### Computed volume per atom, band gap and density for crystals that contain cadmium

For 6 crystals that contain cadmium, the volume per atom, band gap and density were calculated with PBE using VASP. The results are tabulated below. With PBE, calculated band gaps typically fall below measured values.

<table>
<tr><th>crystal</th><th>volume per atom (Å³)</th><th>band gap (eV)</th><th>density (g/cm³)</th></tr>
<tr><td>Zn9BeCd2S12 (Cm)</td><td>20.58</td><td>3.00</td><td>4.058</td></tr>
<tr><td>CdS (zinc blende)</td><td>26.16</td><td>1.04</td><td>4.585</td></tr>
<tr><td>Cd4Se (I4/mmm)</td><td>26.74</td><td>0.00</td><td>6.565</td></tr>
<tr><td>Mg2CdSe3 (P6_3mc)</td><td>27.88</td><td>1.54</td><td>3.950</td></tr>
<tr><td>Cd3Sn2Pb11 (Cm)</td><td>30.21</td><td>0.00</td><td>9.803</td></tr>
<tr><td>Cd2Te (P4/mmm)</td><td>30.49</td><td>0.00</td><td>6.398</td></tr>
</table>

In general, the band gap was smaller where the density was higher. Against this, Zn9BeCd2S12 had a higher density than Mg2CdSe3 (4.058 g/cm³ and 3.950 g/cm³), while its band gap was larger (3.00 eV and 1.54 eV).